# Median optical transition energy, onset of strong absorption and refractive index at 589 nm in a set of crystals of three elements

The median optical transition energy, onset of strong absorption and refractive index at 589 nm tabulated here were calculated for 7 crystals of three elements. The calculations used r2SCAN (shifted to the G0W0@r2SCAN gap) and were run in VASP.

| crystal | median optical transition energy (eV) | onset of absorption above 10 per μm (eV) | refractive index at 589 nm |
|---|---|---|---|
| KCdF3 (cubic perovskite) | 17.53 | 8.44 | 1.395 |
| TaTlF8 (Amm2) | 13.18 | 6.30 | 1.603 |
| NbTlF8 (Amm2) | 12.22 | 6.21 | 1.628 |
| HfPbO3 (cubic perovskite) | 6.98 | 3.92 | 2.494 |
| PbZrO3 (cubic perovskite) | 6.62 | 3.79 | 2.560 |
| BeGeP2 (I-42d) | 5.50 | 3.31 | 3.277 |
| CuBSe2 (I-42d) | 5.49 | 3.07 | 3.182 |

As a rule, though not without exceptions, the crystals with a higher median optical transition energy are those with a lower refractive index at 589 nm. BeGeP2 and CuBSe2 illustrate an exception: the median optical transition energy of BeGeP2 (5.50 eV) is higher than that of CuBSe2 (5.49 eV), but the refractive index at 589 nm of BeGeP2 (3.277) is higher than that of CuBSe2 (3.182). Among the crystals that contain fluorine, 3 in all, the mean refractive index at 589 nm comes to 1.542, whereas the other entries give a mean of 2.878.